Calculated band gaps for crystals that contain zinc

This table gives calculated values of the band gaps for 11 crystals that contain zinc, obtained with r2SCANh in VASP 6.6.1. The structures were not relaxed with the method used here but were obtained earlier with PBE. The mean atomic mass follows from the formula of each crystal and therefore does not depend on the calculations.

```
crystal            band gap (eV)  mean atomic mass (u)
MgZnH3F (Cm)                 3.1                 18.62
Mg2Zn2H5F3 (Cm)              3.7                 20.12
MgZnAl4O8 (F-43m)            5.9                 23.26
Mg2Zn2HF7 (Cm)               6.3                 26.11
MgZnF4 (P-42_1m)             6.6                 27.61
Ti2ZnGeO6 (R3)               2.4                 32.97
MgZn2O3 (P3m1)               2.6                 33.84
MgZnSn2O6 (R3)               3.0                 42.31
MgZn2Se2S (P-3m1)            1.0                 57.51
ZnCd3SeS3 (Amm2)             2.1                 72.22
ZnSnSb2 (I-42d)              0.4                106.90
```

MgZnF4 has the largest band gap in the table (6.6 eV). The smallest band gap is found for ZnSnSb2 (0.4 eV). There is a general tendency for the band gap to be smaller where the mean atomic mass is higher. Compare MgZnF4 (mean atomic mass 27.61 u, band gap 6.6 eV) with MgZnH3F (mean atomic mass 18.62 u, band gap 3.1 eV). The mean atomic mass is higher for MgZnF4, but the band gap is larger, contrary to the tendency. Among the 4 crystals that contain fluorine, the band gap averages 4.9 eV, and among the others it averages 2.5 eV.